**Table of density of states near the Fermi level, surface energy and work function for films with (100) faces**

Each of the 9 films with (100) faces in the table was calculated with PBEsol in the unnamed plane-wave code, and the columns give the resulting density of states near the Fermi level, surface energy and work function.

| crystal | crystal structure | film | DOS within 0.2 eV of the Fermi level (states/eV per atom) | surface energy (J/m²) | work function (eV) |
|---|---|---|---|---|---|
| YScSb(100) | P4/nmm | 6.4 Å | 1.4 | 1.3 | 3.5 |
| TiMo(100) | Cmmm | 6.3 Å | 1.5 | 2.8 | 3.7 |
| Ta2Si(100) | I4/mcm | 9.2 Å | 0.9 | 3.4 | 3.9 |
| SrNiAgAs2(100) | I-4m2 | 6.4 Å | 0.5 | 0.9 | 3.9 |
| LaCuAuGe2(100) | I-4m2 | 4.3 Å | 0.4 | 1.2 | 4.1 |
| NbPSe(100) | Immm | 3.4 Å | 0.8 | 1.0 | 4.3 |
| AlCu(100) | C2/m | 3.8 Å | 0.5 | 1.4 | 4.4 |
| ZrPtGe2(100) | Pmn2_1 | 4.1 Å | 0.5 | 1.3 | 4.5 |
| Rb2AgPdF6(100) | I4/mmm | 12.2 Å | 0.3 | 0.4 | 5.4 |

In this table, surface energy and density of states near the Fermi level tend to rise together. The tendency does not hold for LaCuAuGe2(100) and SrNiAgAs2(100). With 1.2 J/m² against 0.9 J/m², LaCuAuGe2(100) leads in surface energy, while its density of states near the Fermi level of 0.4 states/eV per atom is lower than the 0.5 states/eV per atom of SrNiAgAs2(100). A further exception is AlCu(100), which has a higher surface energy than NbPSe(100) (1.4 J/m² against 1.0 J/m²) but a lower density of states near the Fermi level (0.5 states/eV per atom against 0.8 states/eV per atom).